Using SevenNet 0.13.0 with SevenNet-l3i5, the minimum optical phonon frequency, Young's modulus and transverse speed of sound were calculated for 8 crystals that contain scandium. The table below shows what came out.

```
crystal      structure  min. optical phonon at Γ (cm⁻¹)  Young's modulus (GPa)  transverse speed of sound (km/s)
Sc2GaInSe6          R3                             29.1                   34.0                             1.602
YScGaN3             Cm                            100.8                  124.6                             3.146
Sr2ScTaO6         Amm2                             55.7                  172.1                             3.341
YScAl2N4          P2/m                             74.5                  171.5                             3.684
ScTaO4          Pmn2_1                             22.3                   67.4                             2.447
Sc3Al4GaO12         R3                            155.5                  250.0                             4.798
Sc5Al2P7          C2/m                            -25.7                   88.6                             3.178
YScGaN3           P3m1                             92.2                  197.5                             3.639
```

The Young's modulus and the minimum optical phonon frequency tend to go together here. In most cases, a crystal whose Young's modulus is higher also has a minimum optical phonon frequency that is higher, although there can be exceptions. One exception is given by Sr2ScTaO6 and YScGaN3 (Cm), with values of Young's modulus of 172.1 GPa and 124.6 GPa and values of minimum optical phonon frequency of 55.7 cm⁻¹ and 100.8 cm⁻¹. Here the crystal with the higher Young's modulus, Sr2ScTaO6, has the lower minimum optical phonon frequency. On average, the minimum optical phonon frequency is 94.4 cm⁻¹ for the 4 crystals that contain gallium and 31.7 cm⁻¹ for all the others. In this table, a negative phonon frequency is how an imaginary frequency is written. An imaginary frequency tells us that the structure is not stable in this form. It is worth keeping in mind that these calculations do not show whether every crystal here can be made. Some are known only on paper.